The table lists volume per atom, minimum optical phonon frequency, maximum zone-centre phonon frequency without LO shift and formation energy for 17 crystals that contain bismuth. All values were calculated with MACE-MPA-0 in MACE.

| crystal | structure | volume per atom (Å³) | min. optical phonon at Γ (cm⁻¹) | max. phonon at Γ, no LO shift (cm⁻¹) | formation energy (eV/atom) |
|---|---|---|---|---|---|
| MnSnBi | Fmmm | 22.33 | 63.42 | 163.72 | 0.09 |
| AlGaBi2 | Pmc2_1 | 33.04 | 37.98 | 247.89 | 0.04 |
| Ni6Sn2BiSb | Pmm2 | 16.32 | 47.65 | 275.35 | -0.10 |
| Ga4BiSb3 | Pmm2 | 30.53 | 43.69 | 197.30 | -0.12 |
| GaIn3BiAs3 | Amm2 | 30.91 | 25.45 | 200.44 | -0.12 |
| TlBiSeO | C2/m | 24.75 | -153.30 | 354.02 | -0.70 |
| BaCa2Bi2 | Cmc2_1 | 38.28 | 42.71 | 185.91 | -0.91 |
| BaMgBiCl | P4/nmm | 37.08 | -25.59 | 270.88 | -1.16 |
| NbBiH2O6 | R-3 | 10.05 | -1459.57 | 1169.82 | -1.35 |
| AlIrBi2O6 | P4/mmm | 11.83 | -266.66 | 725.02 | -1.41 |
| Sr2RuBiO6 | P4/mmm | 14.82 | -133.93 | 608.63 | -1.83 |
| Ca2LiBiO4 | P4/mmm | 15.03 | -206.51 | 527.28 | -1.92 |
| NbBiO4 | P-4m2 | 12.59 | -148.70 | 588.96 | -2.01 |
| ScAlBi2O6 | Imm2 | 13.17 | -63.92 | 637.73 | -2.26 |
| LiZr2BiO6 | P4/mmm | 14.38 | -245.55 | 773.60 | -2.52 |
| Sc2TiBiO6 | R32 | 12.77 | -285.05 | 630.47 | -2.76 |
| Sc2AlBiO6 | Cm | 12.08 | 58.45 | 690.37 | -2.82 |

Sorting by maximum zone-centre phonon frequency without LO shift brings out an inverse trend. A higher maximum zone-centre phonon frequency without LO shift generally means a lower formation energy. Against the trend, NbBiH2O6 has a higher maximum zone-centre phonon frequency without LO shift than Sc2TiBiO6, 1169.82 cm⁻¹ against 630.47 cm⁻¹, and a formation energy that is higher, -1.35 eV/atom against -2.76 eV/atom.

MnSnBi has the highest formation energy in the table, 0.09 eV/atom. Sc2AlBiO6 has the lowest, -2.82 eV/atom. Averaged over the 10 crystals that contain oxygen, the formation energy comes to -1.96 eV/atom. Over the others it comes to -0.33 eV/atom.

Imaginary frequencies appear in the table as negative values. Where one occurs, the structure is not stable as given.